For 7 crystals with the wurtzite structure, the elastic constant C33, linear thermal expansion coefficient at 300 K and lattice parameter c given below were calculated with r2SCAN using VASP 6.6.1.

```
crystal  C33 (GPa)  linear thermal expansion at 300 K (×10⁻⁶/K)  c (Å)
GaSb           124                                         6.56   7.13
InAs           115                                         5.25   7.08
InP            136                                         4.59   6.84
AlAs           162                                         4.15   6.59
InN            227                                         3.55   5.73
SiC            578                                         2.28   5.05
AlN            387                                         2.80   4.98
```

The linear thermal expansion coefficient at 300 K is largest for GaSb, with 6.56 ×10⁻⁶/K, and smallest for SiC, with 2.28 ×10⁻⁶/K. Crystals with a larger lattice parameter c generally have a larger linear thermal expansion coefficient at 300 K as well. Take SiC and AlN. The lattice parameter c of SiC is larger, 5.05 Å against 4.98 Å, but its linear thermal expansion coefficient at 300 K, 2.28 ×10⁻⁶/K, is smaller than that of AlN, 2.80 ×10⁻⁶/K. Replacing one element by the heavier members of its group raises the linear thermal expansion coefficient at 300 K at every step: InN 3.55 ×10⁻⁶/K, InP 4.59 ×10⁻⁶/K, InAs 5.25 ×10⁻⁶/K.